### Substitution energy and distance to the site's neighbours of phosphorus-doped crystals

The table covers 20 phosphorus-doped crystals. Its columns give the substitution energy and distance to the site's neighbours, as calculated with MACE-MPA-0 in MACE.

```
crystal,crystal structure,defect,substitution energy (eV),mean distance to neighbours (Å)
K5Te3,I4/m,"P-doped, cell of 32 atoms",2.9,3.61
PbTe,rock salt,"P-doped, cell of 32 atoms",1.6,3.05
SrHfCO,R3m,"P-doped, cell of 28 atoms",4.8,2.66
Sc2ZrAs2Se2,Pmmm,"P-doped, cell of 28 atoms",1.1,2.60
Li3SbTe4,P-43m,"P-doped, cell of 32 atoms",1.5,2.53
Zn2Cd2Te3Se,R3m,"P-doped, cell of 32 atoms",1.2,2.53
ZrC,rock salt,"P-doped, cell of 32 atoms",0.0,2.50
CdHgS2,R3m,"P-doped, cell of 28 atoms",1.3,2.49
BeCd5Se3S3,P3m1,"P-doped, cell of 48 atoms",1.4,2.48
MgSiAs2,I-42d,"P-doped, cell of 32 atoms",-0.2,2.43
SiGe3,P-4m2,"P-doped, cell of 32 atoms",-0.1,2.41
Hf2W2C3,R-3m,"P-doped, cell of 28 atoms",1.0,2.40
Zn3N2,Ia-3,"P-doped, cell of 40 atoms",-0.5,2.37
Si3Ge2,C2/m,"P-doped, cell of 30 atoms",-0.1,2.37
Ta4N5,I4/m,"P-doped, cell of 36 atoms",1.3,2.36
TaCr3CN3,P3m1,"P-doped, cell of 32 atoms",-0.1,2.36
Si2GeC,P3m1,"P-doped, cell of 36 atoms",-0.6,2.33
Al2SeS,–,"P-doped, sheet, cell of 36 atoms",1.3,2.29
Sr3MnN3,P6_3/m,"P-doped, cell of 28 atoms",0.6,2.22
GeC7,P-43m,"P-doped, cell of 64 atoms",-2.9,1.70
```

- The substitution energy of P-doped SrHfCO is 4.8 eV. This is the highest value in the table. The substitution energy of P-doped GeC7 is the lowest, at -2.9 eV.
- The distance to the site's neighbours and the substitution energy tend to rise together. A larger distance to the site's neighbours usually goes with a higher substitution energy.
- The tendency does not hold for P-doped MgSiAs2 and P-doped Al2SeS. The distance to the site's neighbours of P-doped MgSiAs2 is larger: 2.43 Å against 2.29 Å. But its substitution energy is lower: -0.2 eV against 1.3 eV.
- An additional exception involves P-doped ZrC and P-doped Ta4N5. P-doped ZrC has a larger distance to the site's neighbours, with 2.50 Å against 2.36 Å for P-doped Ta4N5. Its substitution energy of 0.0 eV is nevertheless lower than the 1.3 eV of P-doped Ta4N5.
- The 4 crystals that contain germanium have a mean substitution energy of -0.9 eV. The others have a mean of 1.2 eV.

The energies refer to neutral defects, with atoms exchanged with the pure elements.